We calculate the minimum direct gap and effective electron mass of 9 crystals that contain tellurium with PW91, using SIESTA, and collect the results in the table below.

| crystal | structure | minimum direct gap (eV) | electron mass (mₑ) |
|---|---|---|---|
| Cd4Te3Se | Cm | 0.445 | 0.052 |
| MgCd4Te2Se3 | R3m | 0.358 | 0.071 |
| LiBiTe2 | R-3m | 1.085 | 0.162 |
| Mg3Cd2TeS4 | R3m | 0.421 | 0.168 |
| Mg4TeSe2S | Pmm2 | 2.013 | 0.206 |
| Mg3TeSeS | P3m1 | 1.485 | 0.210 |
| Ba4GeTe4Se | R3m | 0.862 | 0.347 |
| Y2BeAs2Te | P-6m2 | 1.598 | 0.584 |
| La2BeAs2Te | P-6m2 | 1.566 | 0.705 |

In most cases, a larger minimum direct gap goes together with a larger effective electron mass. One departure is seen for Mg4TeSe2S, whose minimum direct gap of 2.013 eV is larger than the 0.862 eV of Ba4GeTe4Se, while its effective electron mass of 0.206 mₑ is smaller than the 0.347 mₑ of Ba4GeTe4Se. Averaging the effective electron mass gives 0.097 mₑ over the 3 crystals that contain cadmium and 0.369 mₑ over the others.